### Computed densities of states near the Fermi level of crystals of three elements

The densities of states near the Fermi level given here for 15 crystals of three elements were obtained by calculation, using revPBE as implemented in Quantum ESPRESSO. All crystal structures in this set come from an earlier relaxation with PBE. The mean atomic mass needs no calculation. It is given by the formula of each crystal.

| crystal | mean atomic mass (u) | DOS within 0.2 eV of the Fermi level (states/eV per atom) |
|---|---|---|
| TaNbN2 (Pmm2) | 75 | 0.06 |
| CsNaAu2 (P4/mmm) | 137 | 0.07 |
| Zr5C2N3 (R-3m) | 52 | 0.25 |
| SrCu2O3 (Cmmm) | 44 | 0.32 |
| PdWGe2 (P2_1) | 109 | 0.33 |
| In3Pt3Sn2 (Pmm2) | 146 | 0.34 |
| Ni4Si3Ge (R3) | 49 | 0.36 |
| AuPbO2 (P6_3/mmc) | 109 | 0.37 |
| Cd3Pt3Sn2 (Pmm2) | 145 | 0.37 |
| AlFe2B2 (Cmmm) | 32 | 0.38 |
| Ni3Sn3Bi (Cm) | 106 | 0.50 |
| Ti3AlB (Pm-3m) | 36 | 0.61 |
| Zr6Ga2Ag (P-62m) | 88 | 1.05 |
| Lu6InAu (Pm-3) | 170 | 1.08 |
| CrAlNi6 (P4/mmm) | 54 | 1.17 |

In this table, the mean atomic mass and the density of states near the Fermi level show no clear relation to each other. Of all crystals in the table, CrAlNi6 has the highest density of states near the Fermi level (1.17 states/eV per atom) and TaNbN2 the lowest (0.06 states/eV per atom).